Listed are 6 crystals of space group Cmmm together with their Fermi velocity, density and formation energy. The values were calculated in the unnamed plane-wave code with r2SCAN+D3(BJ).

| crystal | mean Fermi velocity (×10⁵ m/s) | density (g/cm³) | formation energy (eV/atom) |
|---|---|---|---|
| TiV | 3.10 | 5.58 | 0.141 |
| TiTa | 3.67 | 11.03 | 0.076 |
| TiNb | 3.68 | 6.82 | 0.044 |
| Nb2CuRu | 4.75 | 9.64 | -0.072 |
| CuRuMo2 | 4.87 | 10.66 | 0.164 |
| Ta2CuRu | 5.10 | 14.48 | -0.102 |

In general, a higher Fermi velocity goes together with a higher density in this set, although the relation is not strict. The tendency does not hold for Nb2CuRu and TiTa. With a Fermi velocity of 4.75 ×10⁵ m/s, Nb2CuRu exceeds TiTa (3.67 ×10⁵ m/s) in this respect, but its density of 9.64 g/cm³ is lower than that of TiTa, which is 11.03 g/cm³. The Fermi velocity hardly distinguishes TiTa (3.67 ×10⁵ m/s) from TiNb (3.68 ×10⁵ m/s), whereas the density does, being 11.03 g/cm³ for the former and 6.82 g/cm³ for the latter. The Fermi velocity ranges from 3.10 ×10⁵ m/s for TiV to 5.10 ×10⁵ m/s for Ta2CuRu. Separating the 3 crystals that contain titanium from the others gives mean Fermi velocity values of 3.48 ×10⁵ m/s and 4.91 ×10⁵ m/s respectively.